For 9 crystals that contain aluminium, we calculated the Young's modulus and formation energy with LDA in CP2K 2026.2, and the results are collected below.

| crystal | Young's modulus (GPa) | formation energy (eV/atom) |
|---|---|---|
| ScAl3N4 (Pm-3m) | 485.1 | -1.694 |
| AlGa2InS6 (R3) | 92.0 | -0.821 |
| Al2AsP (Pmn2_1) | 116.1 | -0.565 |
| GaAlP2 (P3m1) | 129.0 | -0.524 |
| Al2GaSb2As (Cm) | 90.3 | -0.254 |
| Al4Sb3As (P-43m) | 86.7 | -0.250 |
| AlIn3SbAsP2 (Cm) | 80.5 | -0.221 |
| GaAlSb2 (P3m1) | 81.9 | -0.163 |
| AlGa2In3Sb6 (P31m) | 66.4 | -0.105 |

Crystals with a higher Young's modulus mostly show a lower formation energy, with some exceptions. One exception is GaAlP2 against AlGa2InS6: GaAlP2 has the higher Young's modulus (129.0 GPa against 92.0 GPa), yet its formation energy is higher, at -0.524 eV/atom compared with -0.821 eV/atom. The formation energy is highest for AlGa2In3Sb6 and lowest for ScAl3N4, at -0.105 eV/atom and -1.694 eV/atom respectively.